### Point defects in crystals that contain oxygen: outward shift of the neighbours, maximum shift of a host atom and defect formation energy

The following table gives calculated values of outward shift of the neighbours, maximum shift of a host atom and defect formation energy for 8 point defects in crystals that contain oxygen. All calculations used SevenNet-0 and were run in SevenNet.

```
crystal    crystal structure                                                                                      defect  mean outward shift of neighbours (Å)  max. shift of a host atom (Å)  defect formation energy (eV)
AlGaIn2O6              P-6m2                                                         Al-on-In antisite, cell of 30 atoms                                 −0.19                          0.199                        −2.941
Li2NbBiO6                 R3                                                         Nb-on-Bi antisite, cell of 40 atoms                                 −0.10                          0.167                        −6.430
MgZnO2                  R-3m                                                         Mg-on-Zn antisite, cell of 52 atoms                                 −0.03                          0.031                        −2.842
MgZn3O4                I-42m  Mg-on-Zn antisite (site 1 of 2), +2.4% biaxial strain in the (001) plane, cell of 32 atoms                                 −0.02                          0.019                        −2.379
Li2TaNbO6                 R3                                                         Ta-on-Nb antisite, cell of 40 atoms                                 −0.01                          0.027                        −1.190
Cu4O3               I4_1/amd                                                  Cu vacancy (2-fold site), cell of 27 atoms                                  0.09                          0.121                         0.676
K2SnO3                  Pnma                                                                 K vacancy, cell of 23 atoms                                  0.13                          0.270                         3.163
GaInO3                   R3c                                                                Ga vacancy, cell of 39 atoms                                  0.18                          0.230                         8.197
```

As a rule, though not without exception, a crystal with a larger outward shift of the neighbours also has a higher defect formation energy. Compare the Nb-on-Bi antisite in Li2NbBiO6 and the Al-on-In antisite in AlGaIn2O6: the outward shift of the neighbours is −0.10 Å for the Nb-on-Bi antisite in Li2NbBiO6 and −0.19 Å for the Al-on-In antisite in AlGaIn2O6, so the Nb-on-Bi antisite in Li2NbBiO6 has the larger outward shift of the neighbours. Its defect formation energy, however, is lower: −6.430 eV against −2.941 eV. At one end of the defect formation energy range stands the Ga vacancy in GaInO3 with 8.197 eV. At the other end stands the Nb-on-Bi antisite in Li2NbBiO6 with −6.430 eV.